Density of states near the Fermi level and Fermi velocity for a set of crystals of space group P4/mmm

Listed here are density of states near the Fermi level and Fermi velocity for 7 crystals of space group P4/mmm. They were obtained from calculations with VASP 6.6.1 at the PBEsol+SOC level. Geometry relaxation had been carried out with r2SCAN and was not repeated here.

| crystal | DOS within 0.2 eV of the Fermi level (states/eV per atom) | mean Fermi velocity (×10⁵ m/s) |
|---|---|---|
| HfNbC2 | 0.31 | 6.877 |
| ZrNbC2 | 0.32 | 6.582 |
| TiNbC2 | 0.33 | 6.238 |
| NbPtRh2 | 0.68 | 3.625 |
| NbPtRu2 | 0.81 | 4.357 |
| NbPtMo2 | 1.03 | 4.779 |
| NbCu2Pt | 1.19 | 2.888 |

Crystals with a higher density of states near the Fermi level tend to have a lower Fermi velocity, though not in every case. NbPtMo2 and NbPtRh2 do not follow this tendency. NbPtMo2 has the higher density of states near the Fermi level (1.03 states/eV per atom against 0.68 states/eV per atom), but its Fermi velocity (4.779 ×10⁵ m/s) is higher than that of NbPtRh2 (3.625 ×10⁵ m/s). At the upper end of the Fermi velocity range is HfNbC2 with 6.877 ×10⁵ m/s. At the lower end is NbCu2Pt with 2.888 ×10⁵ m/s. Replacing one element by the next one down its group increases the Fermi velocity at every step: TiNbC2 6.238 ×10⁵ m/s, ZrNbC2 6.582 ×10⁵ m/s, HfNbC2 6.877 ×10⁵ m/s. A mean Fermi velocity of 6.566 ×10⁵ m/s is found for the 3 crystals that contain carbon, and one of 3.912 ×10⁵ m/s for the rest.